Mean nearest-neighbour distance and density for a set of crystals of space group P-6m2 that contain arsenic

For 8 crystals of space group P-6m2 that contain arsenic, we calculated the mean nearest-neighbour distance and density using PBE as implemented in CP2K, and the results are collected here. Unlike the other columns, the mean atomic mass follows from the composition.

```
crystal    mean atomic mass (u)  mean nearest-neighbour distance (Å)  density (g/cm³)
TaMo3As4                     96                                2.578             9.53
ScCo6AsP3                    51                                2.296             7.15
Mn4Sb3As                     82                                2.712             6.80
Ni2AsP                       56                                2.389             6.77
ScNi6AsP3                    51                                2.326             6.76
La2AlAs3                     88                                2.952             5.49
Y2AlAs3                      72                                2.838             5.08
Sc2AlAs3                     57                                2.729             4.61
```

As a general tendency, the mean atomic mass is higher in crystals whose mean nearest-neighbour distance is larger. Compare Y2AlAs3 and TaMo3As4: the mean nearest-neighbour distance is larger for Y2AlAs3 (2.838 Å against 2.578 Å), while the mean atomic mass of Y2AlAs3 is lower (72 u against 96 u).